## Films with (010) faces: work function, maximum atomic spin moment and density of states near the Fermi level

Below are 7 films with (010) faces with their work function, maximum atomic spin moment and density of states near the Fermi level, all calculated with vdW-DF-cx using SIESTA. A separate method, PBEsol, was used to relax the structures first.

```
crystal         crystal structure                     film  work function (eV)  max. spin moment of an atom (μB)  DOS within 0.2 eV of the Fermi level (states/eV per atom)
FeNiB(010)                   Ima2                    7.5 Å                 3.7                             2.785                                                       0.80
CoNiRu(010)                  Pmm2                    8.9 Å                 4.6                             1.598                                                       1.50
Nb5Mn3Cr2(010)                  –  11 Å, Cr at the surface                 4.3                             1.477                                                       1.09
Co2CuAg(010)                   Cm                    7.7 Å                 4.2                             1.773                                                       1.00
Fe5CoNi2(010)                Cmm2                    3.8 Å                 4.7                             2.891                                                       1.17
NbMn(010)                       –  11 Å, Mn at the surface                 4.2                             1.577                                                       1.11
Nb5Mn3Fe2(010)                  –  11 Å, Fe at the surface                 4.0                             1.385                                                       1.03
```

- As a tendency, the work function is larger where the density of states near the Fermi level is higher.
- CoNiRu(010) and Fe5CoNi2(010) go against it. Although the density of states near the Fermi level of CoNiRu(010) (1.50 states/eV per atom) is higher than that of Fe5CoNi2(010) (1.17 states/eV per atom), its work function (4.6 eV) is smaller than the 4.7 eV of Fe5CoNi2(010).
- The 3 crystals that contain cobalt have a mean work function of 4.5 eV, the others one of 4.0 eV.
- The largest work function belongs to Fe5CoNi2(010), at 4.7 eV, and the smallest work function to FeNiB(010), at 3.7 eV.